**Summary of band gap and maximum atomic spin moment for crystals that contain potassium**

This memo reports the band gap and maximum atomic spin moment of 8 crystals that contain potassium. All values were calculated with LDA using GPAW 26.7.0. All crystal structures had been relaxed with PBE before the present calculations were made. Calculated with LDA, band gaps usually come out smaller than in measurement.

| crystal | structure | band gap (eV) | max. spin moment of an atom (μB) |
|---|---|---|---|
| K6CrIrF12 | R-3m | 2.1 | 2.691 |
| K6CrRhF12 | R-3m | 1.5 | 2.691 |
| K2ReBr3Cl3 | R3m | 0.6 | 2.100 |
| KHf2FeO6 | Amm2 | 0.4 | 3.801 |
| KMoAsCl2 | P-6m2 | 0.0 | 1.032 |
| K2ReCl2F4 | P4/mmm | 0.0 | 2.389 |
| KMnS2 | C2/c | 0.0 | 1.575 |
| K2RuBr3Cl3 | R3m | 0.0 | 1.367 |

At 3.801 μB, the maximum atomic spin moment of KHf2FeO6 is the largest in this set. That of KMoAsCl2, at 1.032 μB, is the smallest. In general, crystals with a larger band gap also have a larger maximum atomic spin moment, although the relation is not strict. One exception is K6CrIrF12, compared with KHf2FeO6. Although the band gap of K6CrIrF12 is larger (2.1 eV against 0.4 eV), its maximum atomic spin moment (2.691 μB) is smaller than that of KHf2FeO6 (3.801 μB). Separating the 4 crystals that contain chlorine from the rest gives mean maximum atomic spin moments of 1.722 μB and 2.689 μB, respectively.